# Crystals of space group C2/c: formation energy, mean nearest-neighbour distance and band gap

The table below lists the formation energy, mean nearest-neighbour distance and band gap of 13 crystals of space group C2/c, as calculated with rev-vdW-DF2 in VASP 6.6.1.

\begin{tabular}{lrrr}
\hline
crystal & formation energy (eV/atom) & mean nearest-neighbour distance (Å) & band gap (eV) \\
\hline
Hg2WO4 & -1.46 & 1.9472 & 1.6 \\
Hg2MoO4 & -1.38 & 1.9234 & 1.6 \\
VO4 & -1.26 & 1.5577 & 1.3 \\
CrHg2O4 & -1.23 & 1.8134 & 0.9 \\
TiIrBr6 & -1.00 & 2.5082 & 0.0 \\
RuO4 & -0.80 & 1.7001 & 2.3 \\
MnIrBr6 & -0.71 & 2.4770 & 0.0 \\
VS4 & -0.70 & 2.1089 & 0.8 \\
PdCl2 & -0.57 & 2.3202 & 0.7 \\
PdBr2 & -0.51 & 2.4586 & 0.5 \\
VSe4 & -0.41 & 2.4187 & 0.0 \\
VTe4 & -0.12 & 2.7372 & 0.0 \\
RuS4 & 0.06 & 2.0966 & 0.0 \\
\hline
\end{tabular}

In general, a larger mean nearest-neighbour distance goes together with a smaller band gap in this set, although the relation is not strict. One departure from this pattern concerns PdBr2 and RuS4. The mean nearest-neighbour distance of PdBr2 is larger (2.4586 Å against 2.0966 Å), while its band gap is larger (0.5 eV against 0.0 eV). Of the crystals listed, 5 contain oxygen. Their band gap averages 1.5 eV, while the remaining crystals average 0.2 eV.